## Summary of minimum direct gaps for crystals that contain zinc

The following table contains calculated values of the minimum direct gaps for 17 crystals that contain zinc. The calculations were performed in VASP with LAK. Prior to these calculations, all structures were relaxed with HSE06. The mean atomic mass is included for reference. It is determined by the formula, not by the calculations.

```
crystal            mean atomic mass (u)  minimum direct gap (eV)
ZnCd4Te4Se (R3m)                 110.44                      1.1
ZnAlAsSe (R3m)                    61.56                      2.5
ZnGeSb2 (I-42d)                   95.38                      0.3
MgZn3Cd2S6 (P31m)                 53.14                      2.7
ZnSnP2 (I-42d)                    61.51                      1.8
MgZn2P2 (P-3m1)                   43.40                      2.1
ZnS (R3m)                         48.72                      3.1
ZnAl4As4Se (R3m)                  55.20                      2.5
ZnAlSbTe (R3m)                    85.43                      1.8
ZnGeAs2 (I-42d)                   71.96                      1.0
ZnS (zinc blende)                 48.72                      3.1
ZnS (wurtzite)                    48.72                      3.2
ZnHg2PbTe4 (R3m)                 148.02                      0.5
ZnGeP2 (I-42d)                    49.99                      2.0
ZnS (P3m1)                        48.72                      3.1
ZnO (wurtzite)                    40.69                      1.5
ZnAlNO (Pmc2_1)                   30.59                      3.2
```

Substituting one element by its heavier group neighbours lowers the minimum direct gap step by step (ZnGeP2 2.0 eV, ZnGeAs2 1.0 eV, ZnGeSb2 0.3 eV). The mean atomic mass tends to decrease as the minimum direct gap increases. Crystals whose minimum direct gap is larger mostly show a lower mean atomic mass. The tendency is not followed by MgZn3Cd2S6 and ZnO. Here MgZn3Cd2S6 has the larger minimum direct gap, 2.7 eV compared with 1.5 eV, while its mean atomic mass of 53.14 u is higher than the value of 40.69 u for ZnO. Averaged over the 5 crystals that contain sulfur, the minimum direct gap is 3.0 eV. For the others, the average is 1.7 eV.

The calculations say nothing about whether these crystals can be made, and some of them have so far existed only on paper.